# The bulk modulus and lattice parameter a of crystals of space group P3m1 that contain rhodium

Here we look at 7 crystals of space group P3m1 that contain rhodium. For each one, the table gives the bulk modulus and lattice parameter a as calculated with SevenNet-l3i5 using SevenNet.

| crystal | bulk modulus (GPa) | a (Å) |
|---|---|---|
| Co2NiRh | 225.95 | 2.5987 |
| Co2RhRu | 247.90 | 2.6578 |
| CoRh | 207.32 | 2.6591 |
| Co2RhIr | 274.75 | 2.6678 |
| CoCuRhIr | 197.11 | 2.6840 |
| Al7Co4Rh3 | 146.81 | 2.8207 |
| Al3NiRh | 151.09 | 4.0986 |

One trend stands out: when the lattice parameter a is larger, the bulk modulus is in most cases lower. Exceptions do occur, such as Co2RhIr compared with Co2NiRh. With 2.6678 Å against 2.5987 Å, Co2RhIr has the larger lattice parameter a, but its bulk modulus (274.75 GPa) is higher than that of Co2NiRh (225.95 GPa). Among these crystals, Co2RhIr has the highest bulk modulus (274.75 GPa). The lowest value, 146.81 GPa, is found for Al7Co4Rh3.